Computed minimum direct gap and mean nearest-neighbour distance across crystals that contain aluminium

Calculations with optB88-vdW in SIESTA 5.4.2 give the minimum direct gap and mean nearest-neighbour distance of 14 crystals that contain aluminium, collected in the table below. A word of caution: calculations like these do not show that each crystal can be made, and some have never existed outside of paper.

| crystal | structure | minimum direct gap (eV) | mean nearest-neighbour distance (Å) |
|---|---|---|---|
| Al2InSb3 | P3m1 | 0.4 | 2.732 |
| Al2InAs3 | P3m1 | 0.6 | 2.521 |
| Al3Sb2As | I-4m2 | 1.0 | 2.621 |
| LuAlGa2S6 | R3 | 1.0 | 2.410 |
| Al3InAs4 | P-43m | 1.2 | 2.520 |
| TaAlO4 | Cmmm | 1.8 | 1.960 |
| NaLiAl2Se4 | C222_1 | 2.5 | 2.485 |
| NaLiAl2S4 | C222_1 | 3.4 | 2.354 |
| LuHfAlO5 | Amm2 | 3.6 | 2.000 |
| SrHfAl2O6 | R32 | 3.7 | 1.973 |
| YAlO3 | P6_3/mmc | 3.9 | 1.952 |
| LaAlO3 | R-3c | 4.0 | 2.043 |
| ScAlO3 | R32 | 4.5 | 1.973 |
| AlClO | Pmmn | 5.7 | 2.031 |

Al2InSb3 tops the list for mean nearest-neighbour distance with 2.732 Å, while YAlO3 comes last with 1.952 Å. By and large, the larger the mean nearest-neighbour distance, the smaller the minimum direct gap.

The tendency has exceptions, among them LaAlO3 and TaAlO4. Although the mean nearest-neighbour distance of LaAlO3 is larger, at 2.043 Å against 1.960 Å, its minimum direct gap is larger: 4.0 eV against 1.8 eV. Also at odds with the tendency are AlClO and YAlO3. Of the two, AlClO has the larger mean nearest-neighbour distance, at 2.031 Å against 1.952 Å for YAlO3, and yet its minimum direct gap of 5.7 eV is larger than the 3.9 eV of YAlO3. Although TaAlO4 and ScAlO3 share nearly the same mean nearest-neighbour distance (1.960 Å and 1.973 Å), they differ clearly in minimum direct gap, with 1.8 eV and 4.5 eV.